Below you find the bulk modulus and Young's modulus of 13 crystals that contain sulfur. None of these values were measured. They were calculated with PET-MAD-S 1.6 in UPET.

| crystal | structure | bulk modulus (GPa) | Young's modulus (GPa) |
|---|---|---|---|
| SO3 | R-3c | 208.0 | 498 |
| ZrHfSi2S8 | P422 | 106.2 | 127 |
| ZnAlInS4 | R3m | 80.5 | 68 |
| Cu2HgSiSe3S | Cm | 64.2 | 68 |
| GaCuTeS | Aem2 | 61.4 | 72 |
| Mg2Zn2TeSeS2 | Pm | 54.6 | 60 |
| Zn3HgTe2S2 | P3m1 | 54.1 | 61 |
| Sr3Sc2S6 | I4/mmm | 53.2 | 57 |
| Pb4TeSeS2 | C2/m | 48.8 | 61 |
| Cd5Te2Se2S | R3m | 44.4 | 41 |
| Sn4Se3S5 | Cm | 43.8 | 65 |
| In4Se5S | P1 | 25.1 | 34 |
| Cs2Na2TeS | P4mm | 18.4 | 26 |

The bulk modulus is highest for SO3. Its value is 208.0 GPa. The bulk modulus is lowest for Cs2Na2TeS. Its value is 18.4 GPa. A pattern appears when we sort by bulk modulus. As the bulk modulus becomes higher, the Young's modulus mostly becomes higher. Some crystals may break the pattern. Here is one exception. The bulk modulus of Mg2Zn2TeSeS2 is 54.6 GPa, and that of Sn4Se3S5 is 43.8 GPa. So Mg2Zn2TeSeS2 has the higher bulk modulus. But the Young's modulus of Mg2Zn2TeSeS2 is lower: 60 GPa, compared with 65 GPa for Sn4Se3S5.